## Table of lattice parameter c and shear modulus for crystals of space group P31m that contain tin

This section collects lattice parameter c and shear modulus for 8 crystals of space group P31m that contain tin. All values are my own r2SCAN results from the unnamed code.

```
crystal    c (Å)  shear modulus (GPa)
SiSn5C6   5.6962                106.0
Si2SnC    6.1099                 77.4
Si9Ge2Sn  6.4835                 61.0
Si6Ge5Sn  6.5408                 58.2
Si9GeSn2  6.5820                 56.5
Si2GeSn   6.7222                 50.6
Si6GeSn5  6.9039                 44.1
SiGe6Sn5  7.0027                 38.8
```

Without exception, ranking the crystals by shear modulus reverses their ranking by lattice parameter c. At the top end of lattice parameter c is SiGe6Sn5 with 7.0027 Å. At the bottom end is SiSn5C6 with 5.6962 Å.